### Calculated mean nearest-neighbour distances of crystals of space group P2_13

For this exercise we took 6 crystals of space group P2_13 and calculated their mean nearest-neighbour distances with TPSS, using VASP. The results are in the table. Note for beginners: the mean atomic mass was obtained from the chemical formula alone, not from the calculations.

```
crystal	mean nearest-neighbour distance (Å)	mean atomic mass (u)
ZnPt	2.5612	130.2
AlPt	2.6114	111.0
MgPt	2.6625	109.7
BeAu	2.5075	103.0
RuSi	2.3955	64.6
FeSi	2.2651	42.0
```

The largest mean nearest-neighbour distance in the table belonged to MgPt, with 2.6625 Å, and the smallest to FeSi, with 2.2651 Å. Next we compared the mean atomic mass with the mean nearest-neighbour distance. Crystals with a higher mean atomic mass mostly had a larger mean nearest-neighbour distance as well, though not in every case. The trend did not hold for every pair. ZnPt had the higher mean atomic mass (130.2 u against 109.7 u), yet its mean nearest-neighbour distance (2.5612 Å) was smaller than that of MgPt (2.6625 Å).